## Table of calculated minimum direct gaps for crystals of space group P4mm

Calculations with WC, carried out in Quantum ESPRESSO, provided the minimum direct gaps of the 14 crystals of space group P4mm given in the table. All calculations were performed on structures previously relaxed with PBEsol. Mean atomic masses were obtained from the chemical formulas rather than from the calculations.

| crystal | minimum direct gap (eV) | mean atomic mass (u) |
|---|---|---|
| Ba2TiPbO6 | 1.529 | 63 |
| K2Ag2TeSe | 0.522 | 83 |
| BaHfS3 | 0.918 | 82 |
| PbTiO3 | 2.223 | 61 |
| NaNbO3 | 2.567 | 33 |
| CaTi3Pb2O9 | 2.619 | 49 |
| Ba2ZrTiO6 | 2.494 | 51 |
| CaSn3Pb2O9 | 2.017 | 64 |
| SrZrTiPbO6 | 2.294 | 53 |
| SrHfS3 | 1.152 | 72 |
| TiPbSO2 | 1.419 | 64 |
| TiPbTeO2 | 0.748 | 83 |
| BaTiO3 | 2.239 | 47 |
| BaSrTi2O6 | 2.215 | 42 |

The mean atomic masses and minimum direct gaps in the table are broadly anticorrelated: crystals with a higher mean atomic mass mostly show a smaller minimum direct gap. An exception to this trend is Ba2ZrTiO6: its mean atomic mass is higher than that of BaSrTi2O6 (51 u vs 42 u), yet its minimum direct gap is larger (2.494 eV vs 2.215 eV). The minimum direct gap is largest for CaTi3Pb2O9 (2.619 eV) and smallest for K2Ag2TeSe (0.522 eV).